Below are 9 crystals that contain tellurium. Their effective electron mass, formation energy, volume per atom and effective hole mass were calculated using r2SCAN+rVV10 as implemented in the unnamed plane-wave code.

```
crystal    structure  electron mass (mₑ)  formation energy (eV/atom)  volume per atom (Å³)  hole mass (mₑ)
Ge4TeSe2S         Cm               0.251                      −0.173                  24.3             0.9
SnBiSbTe4       R-3m               0.156                      −0.226                  33.4             0.2
SrMnTeO6        P312               1.030                      −2.109                  13.3             2.7
GeSnTeSe          Pm               0.199                      −0.217                  28.1             0.4
W2Te3S            Cm               0.505                      −0.277                  24.0             1.4
Sn4TeSeS2         Pm               0.273                      −0.452                  27.5             0.4
SnBiSbTe4       C2/m               0.156                      −0.226                  33.4             0.2
MoTeSe        P6_3mc               0.548                      −0.507                  23.0             1.1
ZnPbTe2         P3m1               0.318                      −0.338                  35.8             0.4
```

In most cases a crystal with a larger effective electron mass also has a larger effective hole mass. The tendency does not hold for ZnPbTe2 against Ge4TeSe2S: the effective electron mass is larger for ZnPbTe2 (0.318 mₑ against 0.251 mₑ), whereas its effective hole mass is smaller (0.4 mₑ against 0.9 mₑ). The mean effective hole mass is 0.3 mₑ for the 4 crystals that contain tin and 1.3 mₑ for the others.

Whether each of these crystals can actually be made is not something these calculations show. Some exist only on paper.